I ran PBEsol calculations in Quantum ESPRESSO for 10 crystals that contain selenium, and the table gives the resulting shear modulus, formation energy and longitudinal speed of sound.

```
crystal                shear modulus (GPa)  formation energy (eV/atom)  longitudinal speed of sound (km/s)
FeSeS (P2_12_12)                    116.10                      -0.554                               6.913
La4SeSO4 (C2/m)                      52.18                      -3.184                               5.325
ScRhSe (half-Heusler)                40.53                      -1.079                               5.104
La4P3Se (Pm-3m)                      46.49                      -1.727                               5.027
Mg3Se2S (P3m1)                       15.88                      -1.272                               4.957
Sc3PbSe4 (Pm-3m)                     37.08                      -1.224                               4.516
BaCu2Se2 (I4/mmm)                    25.31                      -0.878                               3.834
AuIrSe2 (R-3m)                       28.98                      -0.154                               3.761
Pb2SeS (R-3m)                        31.58                      -0.550                               3.498
TeSe (C2)                            20.35                      -0.011                               3.108
```

Of all the crystals in the table, FeSeS came out with the highest longitudinal speed of sound, 6.913 km/s, while TeSe came out with the lowest longitudinal speed of sound, 3.108 km/s. Crystals with a higher shear modulus mostly had a higher longitudinal speed of sound as well. This did not hold for Pb2SeS compared with Mg3Se2S. With a higher shear modulus of 31.58 GPa against 15.88 GPa, Pb2SeS still had a lower longitudinal speed of sound, 3.498 km/s against 4.957 km/s.